Calculated net spin moments per atom of crystals that contain fluorine

For 8 crystals that contain fluorine, the net spin moments per atom were calculated with PBE, using SIESTA, and the results are collected in the table. Lattice and atomic positions were taken from an earlier relaxation carried out with PBEsol. Mean atomic masses were worked out from the formulas and do not depend on the method of calculation.

```json
[
  {"crystal": "MnTlF3 (cubic perovskite)", "mean atomic mass (u)": 63.26, "net moment per atom (μB)": 0.00},
  {"crystal": "Sr2MnGaO5F (Pmmm)", "mean atomic mass (u)": 39.89, "net moment per atom (μB)": 0.30},
  {"crystal": "NaCr2AgF8 (Immm)", "mean atomic mass (u)": 32.24, "net moment per atom (μB)": 0.50},
  {"crystal": "NiF2 (rutile)", "mean atomic mass (u)": 32.23, "net moment per atom (μB)": 0.00},
  {"crystal": "KMnF3 (cubic perovskite)", "mean atomic mass (u)": 30.21, "net moment per atom (μB)": 0.00},
  {"crystal": "NaCr2CuF8 (Immm)", "mean atomic mass (u)": 28.54, "net moment per atom (μB)": 0.50},
  {"crystal": "FeF3 (R-3c)", "mean atomic mass (u)": 28.21, "net moment per atom (μB)": 1.25},
  {"crystal": "AlFeF5 (Immm)", "mean atomic mass (u)": 25.40, "net moment per atom (μB)": 0.57}
]
```

The mean atomic mass and the net spin moment per atom move mostly in opposite directions: a higher mean atomic mass usually goes with a smaller net spin moment per atom. The mean atomic mass of Sr2MnGaO5F is higher than that of NiF2, 39.89 u compared with 32.23 u, and still its net spin moment per atom is larger: 0.30 μB for Sr2MnGaO5F, 0.00 μB for NiF2. NaCr2CuF8 and FeF3 sit almost level in mean atomic mass (28.54 u and 28.21 u), while their net spin moment per atom values, 0.50 μB and 1.25 μB, are well apart. A mean net spin moment per atom of 0.10 μB is found for the 3 crystals that contain manganese, compared with 0.56 μB for all others.

Whether each of these crystals can actually be made is not something these calculations answer. Some of them exist only on paper.